Calculated maximum atomic spin moments are given for 7 crystals of two elements. The calculations used HSE06 and were run in VASP. The input structures were relaxed with PBEsol prior to this work. Unlike the other columns, the mean atomic mass is obtained from the formula and not computed.

| crystal | mean atomic mass (u) | max. spin moment of an atom (μB) |
|---|---|---|
| CoF3 (ReO3 type) | 29.0 | 3.3 |
| Fe3O4 (Fd-3m) | 33.1 | 4.0 |
| MnO (rock salt) | 35.5 | 4.6 |
| AlCo3 (Cu3Au type) | 50.9 | 1.6 |
| PrN (rock salt) | 77.5 | 1.9 |
| CeTe (rock salt) | 133.9 | 1.0 |
| TbTe (rock salt) | 143.3 | 6.0 |

In these data the mean atomic mass is not a useful indicator of the maximum atomic spin moment. The maximum atomic spin moment ranges from 1.0 μB for CeTe to 6.0 μB for TbTe.